## Table of formation energy, mean nearest-neighbour distance, band gap and density for crystals that contain magnesium

Here we collect calculated formation energy, mean nearest-neighbour distance, band gap and density for 9 crystals that contain magnesium. The calculations used LDA and were run in SIESTA 5.4.2.

| crystal | formation energy (eV/atom) | mean nearest-neighbour distance (Å) | band gap (eV) | density (g/cm³) |
|---|---|---|---|---|
| MgHgTe10 (C2/m) | −0.0230 | 2.85 | 0.0 | 6.68 |
| Na2Mg2TeC (Pmm2) | 0.0743 | 2.47 | 0.0 | 2.81 |
| MgCdHg3Se5 (Imm2) | −0.4767 | 2.60 | 0.0 | 6.84 |
| MgSiI2O2 (Pmm2) | −1.9990 | 2.17 | 0.0 | 5.10 |
| Mg5HgO6 (P-6m2) | −2.6451 | 2.05 | 0.4 | 4.79 |
| MgSnSeS (R3m) | −0.9900 | 2.73 | 0.5 | 4.78 |
| Mg5Te3Se2 (I-4m2) | −0.9952 | 2.67 | 2.1 | 3.66 |
| Ca2MgS3 (P-3m1) | −2.2434 | 2.70 | 2.2 | 2.77 |
| CaMg2CdS4 (Cm) | −1.4512 | 2.47 | 2.6 | 2.80 |

The density and the band gap tend to move in opposite directions here: a higher density usually comes with a smaller band gap. Compare Mg5HgO6 with Na2Mg2TeC. Although Mg5HgO6 has the higher density (4.79 g/cm³ versus 2.81 g/cm³), its band gap of 0.4 eV is larger than the 0.0 eV of Na2Mg2TeC. Of the crystals in the table, 3 contain sulfur. Their mean band gap is 1.8 eV, while the others average 0.4 eV.

Calculations of this kind do not tell us whether all of these crystals can actually be made, and some of them exist only on paper.